The table below gives the Poisson's ratio, maximum zone-centre phonon frequency without LO shift and Debye temperature of 14 crystals of three elements, calculated with PET-OMAD-S in UPET.

| crystal | structure | Poisson's ratio | max. phonon at Γ, no LO shift (cm⁻¹) | elastic Debye temperature (K) |
|---|---|---|---|---|
| Pb3TeSe2 | P-3m1 | 0.272 | 127.4 | 181 |
| TiNbSi4 | F222 | 0.199 | 409.7 | 646 |
| Ti3InN | Pm-3m | 0.357 | 609.3 | 373 |
| Sc3HfN4 | Pm-3m | 0.165 | 544.1 | 744 |
| In2PN | P-4m2 | 0.311 | 443.8 | 322 |
| CaRu4Sn6 | I-42m | 0.278 | 272.1 | 330 |
| SrMgSe2 | P4/mmm | 0.256 | 208.3 | 299 |
| NbCoSb | half-Heusler | 0.361 | 223.3 | 300 |
| ZrVN2 | R-3m | 0.292 | 585.8 | 665 |
| Ti6CN5 | C2/m | 0.239 | 697.8 | 897 |
| Al2CuAu | P2/m | 0.319 | 358.7 | 322 |
| NbWC | P3m1 | 0.328 | 643.1 | 399 |
| Zr4C3O | Cmmm | 0.234 | 635.0 | 627 |
| LiCoSe2 | R-3m | 0.272 | 268.9 | 307 |

You will see that Debye temperature and maximum zone-centre phonon frequency without LO shift tend to rise together: where the Debye temperature is higher, the maximum zone-centre phonon frequency without LO shift is mostly higher as well. Sc3HfN4 and NbWC run against this: Sc3HfN4 has the higher Debye temperature (744 K against 399 K), yet its maximum zone-centre phonon frequency without LO shift is lower (544.1 cm⁻¹ against 643.1 cm⁻¹). TiNbSi4 and Ti3InN likewise do not follow the tendency. With 646 K, TiNbSi4 has the higher Debye temperature (compared with 373 K for Ti3InN), but the maximum zone-centre phonon frequency without LO shift of TiNbSi4 is lower, 409.7 cm⁻¹ as opposed to 609.3 cm⁻¹. The highest maximum zone-centre phonon frequency without LO shift in the table belongs to Ti6CN5, at 697.8 cm⁻¹, and the lowest to Pb3TeSe2, at 127.4 cm⁻¹.